Elastic constant C13, density of states near the Fermi level and volume per atom in crystals of four elements

This table covers 16 crystals of four elements. It gives their elastic constant C13, density of states near the Fermi level and volume per atom, calculated with r2SCAN. The program was the unnamed code.

```
crystal    structure  C13 (GPa)  DOS within 0.2 eV of the Fermi level (states/eV per atom)  volume per atom (Å³)
TaMo2C2N       P-3m1     239.23                                                        0.5                10.560
CrMoCN         P-6m2     200.22                                                        0.4                 9.138
Al3NiPtIr       P4mm     186.81                                                        0.3                13.202
Hf2NbCN2       P-3m1     180.59                                                        0.3                11.594
TiNb2MoN4       P3m1     167.47                                                        0.4                10.357
TiNb2SiC4       P3m1     166.78                                                        0.5                12.930
TaNbMoP3        P3m1     157.21                                                        0.4                15.383
TiTaAlRu        P4mm     135.81                                                        1.1                15.870
HfTi2CN2      I4/mmm     126.84                                                        0.4                10.560
TaWSi2Ge2       P4mm      93.64                                                        0.2                14.731
ZrHfCO        P4/mmm      92.46                                                        0.3                12.277
WMoSi2Ge2       P4mm      89.99                                                        0.1                14.205
Zr4Al2CN       P-3m1      88.10                                                        0.4                16.887
CaCoNiGe2      I-4m2      67.84                                                        0.4                16.316
HfTiPC        P4/mmm      62.50                                                        0.4                14.310
CaCoNiSn2      I-4m2      58.96                                                        0.5                20.422
```

The volume per atom and the elastic constant C13 tend to move in opposite directions. A larger volume per atom usually comes with a lower elastic constant C13. Compare Al3NiPtIr and HfTi2CN2. The volume per atom of Al3NiPtIr is larger: 13.202 Å³ against 10.560 Å³. But its elastic constant C13 is higher: 186.81 GPa against 126.84 GPa.